## Density of states near the Fermi level and change in volume per atom computed for point defects in crystals that contain ruthenium

This file covers 6 point defects in crystals that contain ruthenium. Their density of states near the Fermi level and change in volume per atom are results of calculations with PBEsol in VASP 6.6.1, not measured values.

| crystal | crystal structure | defect | DOS within 0.4 eV of the Fermi level (states/eV per atom) | change in volume (%) |
|---|---|---|---|---|
| NiRuSi4 | P4/mmm | Pd-doped, cell of 24 atoms | 0.27 | 0.8 |
| ZrTiRuN3 | P3m1 | 16.7% S | 0.35 | 11.4 |
| Al7Cu2Ru5 | P4/mmm | 14.3% Ge | 0.44 | 0.6 |
| RuSn2 | I4/mcm | Pt-doped, cell of 24 atoms | 0.59 | 0.7 |
| RhRu7 | P-6m2 | 3.57% Mn | 0.88 | -0.5 |
| Ta2NbRu3 | P4/mmm | Mn-doped, cell of 24 atoms | 0.90 | -1.7 |

The change in volume per atom ranges from -1.7 % for Mn-doped Ta2NbRu3 to 11.4 % for ZrTiRuN3 with 16.7% S. A larger change in volume per atom goes, for most of the crystals, with a lower density of states near the Fermi level. One case that departs from this is ZrTiRuN3 with 16.7% S, whose change in volume per atom of 11.4 % exceeds the 0.8 % of Pd-doped NiRuSi4, while its density of states near the Fermi level of 0.35 states/eV per atom is higher than the 0.27 states/eV per atom of Pd-doped NiRuSi4.